Below are the transverse speed of sound, elastic constant C44 and mean nearest-neighbour distance of 11 crystals of space group R3 that contain germanium. All values were calculated with PET-OMat-S using UPET 0.3.1.

| crystal | transverse speed of sound (km/s) | C44 (GPa) | mean nearest-neighbour distance (Å) |
|---|---|---|---|
| CrCuGe2O6 | 3.730 | 64.02 | 1.92 |
| Mg2WGeO6 | 2.989 | 62.25 | 2.01 |
| Co3NiSi3Ge | 3.538 | 82.58 | 2.33 |
| Ru4Ge3Pb | 2.272 | 56.42 | 2.52 |
| IrRu3Ge4 | 2.208 | 44.87 | 2.46 |
| Ru4SiGe3 | 2.804 | 63.19 | 2.44 |
| WGe3Pb3O12 | 1.270 | 12.82 | 1.88 |
| MnRu3Ge4 | 2.679 | 53.87 | 2.46 |
| Mg2GeSnO6 | 3.974 | 68.33 | 1.98 |
| Ru4Ge3Sn | 2.509 | 62.17 | 2.51 |
| FeCo3Si3Ge | 3.810 | 105.11 | 2.32 |

On the whole, the transverse speed of sound follows the elastic constant C44 upward, although some crystals may not fit the trend. The trend does not hold for Co3NiSi3Ge compared with CrCuGe2O6. With 82.58 GPa against 64.02 GPa, Co3NiSi3Ge has the higher elastic constant C44, but its transverse speed of sound of 3.538 km/s is lower than that of CrCuGe2O6, which is 3.730 km/s. For the 3 crystals that contain silicon, the elastic constant C44 comes to 83.63 GPa on average, against 53.09 GPa for the remaining ones. The elastic constant C44 is highest for FeCo3Si3Ge and lowest for WGe3Pb3O12, with values of 105.11 GPa and 12.82 GPa.